## Point defects in crystals that contain nitrogen: gap between filled and empty levels and maximum atomic spin moment

In this example we look at 10 point defects in crystals that contain nitrogen. For each of them the table gives the gap between filled and empty levels and maximum atomic spin moment, all calculated with PBE0 using VASP. Before these calculations, the crystal structures had already been relaxed with a different method, PBEsol.

<table>
<tr><th>crystal</th><th>crystal structure</th><th>defect</th><th>gap between filled and empty levels (eV)</th><th>max. spin moment of an atom (μB)</th></tr>
<tr><td>Si3N4</td><td>P31c</td><td>N vacancy (site 2 of 4), cell of 27 atoms</td><td>0.000</td><td>0.1</td></tr>
<tr><td>Y3Al2InN6</td><td>P31m</td><td>16.7% O</td><td>0.000</td><td>0.2</td></tr>
<tr><td>AlN</td><td>rock salt</td><td>C-doped, cell of 32 atoms</td><td>0.000</td><td>0.2</td></tr>
<tr><td>Li3BN2</td><td>I4_1/amd</td><td>B vacancy, cell of 23 atoms</td><td>2.525</td><td>0.3</td></tr>
<tr><td>Ge3N4</td><td>I-43d</td><td>N interstitial, cell of 29 atoms</td><td>2.405</td><td>0.4</td></tr>
<tr><td>Al3InN4</td><td>Cm</td><td>Al vacancy (site 2 of 3), cell of 31 atoms</td><td>1.506</td><td>0.5</td></tr>
<tr><td>AlIn2N3</td><td>Cmc2_1</td><td>In vacancy (site 2 of 2), cell of 23 atoms</td><td>0.700</td><td>0.6</td></tr>
<tr><td>ScGaIn2N4</td><td>P3m1</td><td>In vacancy (site 1 of 2), cell of 31 atoms</td><td>0.983</td><td>0.6</td></tr>
<tr><td>ZnH4SeN2</td><td>P2_1</td><td>N-on-Se antisite, cell of 32 atoms</td><td>2.403</td><td>0.6</td></tr>
<tr><td>Ga3InN4</td><td>P3m1</td><td>8.33% Mn</td><td>0.000</td><td>3.9</td></tr>
</table>

Knowing the maximum atomic spin moment of a crystal in this table does not tell us much about its gap between filled and empty levels, since the two show no clear relation here.